The following table holds results for 7 crystals with the zinc-blende structure, namely their volume per atom and band gap. These were computed with r2SCAN50 in VASP.

| crystal | volume per atom (Å³) | band gap (eV) |
|---|---|---|
| ZnTe | 28.20 | 4.803 |
| CaTe | 44.46 | 5.994 |
| HgTe | 33.78 | 2.183 |
| BN | 5.71 | 8.836 |
| InAs | 27.20 | 2.923 |
| CdTe | 34.30 | 3.915 |
| BeTe | 22.00 | 4.746 |

Of the crystals in the table, CaTe has the largest volume per atom, at 44.46 Å³, and BN has the smallest, at 5.71 Å³. For these crystals, the volume per atom does not follow the band gap in any clear way. No steady trend in the volume per atom is seen in the series ZnTe 28.20 Å³, CdTe 34.30 Å³, HgTe 33.78 Å³, even though only one element is replaced by the next one down its group.